### Point defects in crystals that contain gallium: change in volume per atom and substitution energy

The table below lists the change in volume per atom and substitution energy of 16 point defects in crystals that contain gallium. All values were calculated with PET-OMat-S+D3(BJ) in UPET 0.3.1.

| crystal | crystal structure | defect | change in volume (%) | substitution energy (eV) |
|---|---|---|---|---|
| Al3GaB2N6 | Cm | Sn-doped, cell of 36 atoms | 2.271 | 4.634 |
| GaAgO2 | Pna2_1 | Cd-doped, cell of 32 atoms | 1.601 | 3.286 |
| MgGaInO4 | R3m | Cd-doped, cell of 28 atoms | 0.816 | 2.750 |
| GaS | P6_3/mmc | Sb-doped, cell of 32 atoms | 2.997 | 2.592 |
| AlGaO3 | R3c | Sn-doped, cell of 40 atoms | 1.545 | 2.233 |
| AlGa2InAs4 | R3m | Ru-doped, cell of 48 atoms | -0.359 | 2.197 |
| AlGaIn2P4 | P3m1 | Hg-doped, cell of 32 atoms | 1.354 | 1.864 |
| AlGa2As3 | Imm2 | Bi-doped, −1% biaxial strain in the (001) plane, cell of 30 atoms | 1.421 | 1.354 |
| GaInSe2 | P-6m2 | Pb-doped, cell of 32 atoms | 0.438 | 1.120 |
| Ga5InAs6 | P3m1 | Ge-doped, cell of 48 atoms | 0.444 | 0.971 |
| Ga3InTe4 | P3m1 | Pb-doped, cell of 32 atoms | 1.664 | 0.926 |
| Ga3InSe3S | P3m1 | Cd-doped, +2% biaxial strain in the (0001) plane, cell of 32 atoms | -0.607 | 0.768 |
| Ga2In2Se3S | P3m1 | Mn-doped, cell of 32 atoms | -1.430 | 0.604 |
| GaIn3Te2Se2 | P3m1 | I-doped, cell of 32 atoms | 0.726 | 0.011 |
| LaGaO3 | R-3c | Si-doped, cell of 30 atoms | -2.588 | -1.469 |
| GaInO3 | Cm | Al-doped, cell of 30 atoms | -0.877 | -2.555 |

- The substitution energy ranges from -2.555 eV for Al-doped GaInO3 to 4.634 eV for Sn-doped Al3GaB2N6.
- Crystals with a larger change in volume per atom tend to have a higher substitution energy as well.
- The tendency does not hold for Pb-doped Ga3InTe4 and Cd-doped MgGaInO4. Of the two, Pb-doped Ga3InTe4 has the larger change in volume per atom, at 1.664 % compared with 0.816 %. Its substitution energy, however, is lower: 0.926 eV compared with 2.750 eV.
- I-doped GaIn3Te2Se2 and Ru-doped AlGa2InAs4 likewise do not follow the tendency. With 0.726 %, I-doped GaIn3Te2Se2 has a larger change in volume per atom than Ru-doped AlGa2InAs4, which reaches -0.359 %. The substitution energy of I-doped GaIn3Te2Se2 is nonetheless lower, at 0.011 eV against 2.197 eV.
- Averaged over the 5 crystals that contain aluminium, the substitution energy is 2.456 eV. The remaining crystals average 0.819 eV.

The defects carry no charge. Their energies are for exchange of atoms with the pure elements.